### Log entry, crystals of space group Cm: minimum direct gap, mean nearest-neighbour distance and effective hole mass

The table below lists the minimum direct gap, mean nearest-neighbour distance and effective hole mass of 17 crystals of space group Cm, all calculated with PBE+D3(BJ) in GPAW.

```
crystal      minimum direct gap (eV)  mean nearest-neighbour distance (Å)  hole mass (mₑ)
Ta2BiPS4O4                       2.3                               2.0602            1.34
Si3Ge3As2P4                      0.5                               2.3295            0.31
Ga4SeS3                          1.2                               2.3757            0.33
AlInS3                           1.9                               2.3961            0.77
NbReWS6                          1.0                               2.3997            0.71
Ga5InSe4S2                       0.9                               2.4317            0.25
Ga8Te3Se3S2                      0.7                               2.4707            0.23
Mo2TeSeS2                        1.2                               2.4746            0.84
Ga4TeSe3                         0.6                               2.4893            0.18
Ga3TeSe2                         0.6                               2.4945            0.19
W4Se7S                           1.2                               2.5016            0.81
HfPtSe3S                         1.0                               2.5131            0.53
ZrHfSe2S2                        0.5                               2.5838            0.30
MoTeSe                           1.0                               2.5904            1.47
Ga5InTe6                         0.7                               2.5917            0.26
HfSn2Se2S4                       0.9                               2.5937            0.52
Bi4Te3S3                         0.4                               2.9233            0.31
```

The largest effective hole mass belongs to MoTeSe, with 1.47 mₑ, and the smallest effective hole mass to Ga4TeSe3, with 0.18 mₑ. There is a rough trend in the table: a larger minimum direct gap mostly comes with a larger effective hole mass. For Ga8Te3Se3S2 and Bi4Te3S3 the rule breaks down. The minimum direct gap is 0.7 eV for Ga8Te3Se3S2 and 0.4 eV for Bi4Te3S3, while the effective hole mass is 0.23 mₑ for Ga8Te3Se3S2 and 0.31 mₑ for Bi4Te3S3, so the effective hole mass of Ga8Te3Se3S2 is smaller. A further exception comes from comparing AlInS3 with MoTeSe. For minimum direct gap, AlInS3 reaches 1.9 eV and MoTeSe reaches 1.0 eV, so the minimum direct gap of AlInS3 is larger. Even so, the effective hole mass of AlInS3 (0.77 mₑ) is smaller than that of MoTeSe (1.47 mₑ). The mean effective hole mass is 0.24 mₑ among the 6 crystals that contain gallium and 0.72 mₑ among the rest.